Calculations with PBE+D3(BJ) in GPAW were carried out for 11 crystals of space group P3m1, and the resulting minimum direct gap and effective hole mass are tabulated below. Prior to these calculations, each crystal structure was relaxed with PBE. The column of mean atomic masses was derived from the formulas, not from the calculations.

| crystal | minimum direct gap (eV) | mean atomic mass (u) | hole mass (mₑ) |
|---|---|---|---|
| Mg4Te3Se | 1.972 | 69.9 | 0.518 |
| Zn2CdHgS4 | 0.707 | 71.5 | 0.319 |
| Zn4Te3Se | 0.600 | 90.4 | 0.207 |
| MgZnCdS3 | 1.689 | 49.7 | 0.468 |
| Be3HgS4 | 1.065 | 44.5 | 0.698 |
| Al2InAsP2 | 0.938 | 50.9 | 0.220 |
| GaBP2 | 0.961 | 35.6 | 0.320 |
| MgZnSe2 | 1.536 | 61.9 | 0.336 |
| MgZnCdTe3 | 0.976 | 97.5 | 0.229 |
| MgZnCdSe3 | 1.044 | 73.2 | 0.294 |
| Cd3HgS4 | 0.562 | 83.3 | 0.230 |

If the crystals are compared pairwise, the one with the larger effective hole mass mostly also has the larger minimum direct gap. An exception to this is found in Zn2CdHgS4 and MgZnCdTe3. The effective hole mass of Zn2CdHgS4 is larger (0.319 mₑ against 0.229 mₑ), yet its minimum direct gap is smaller, at 0.707 eV compared with 0.976 eV. The largest effective hole mass in the table is found for Be3HgS4, at 0.698 mₑ, and the smallest effective hole mass for Zn4Te3Se, at 0.207 mₑ.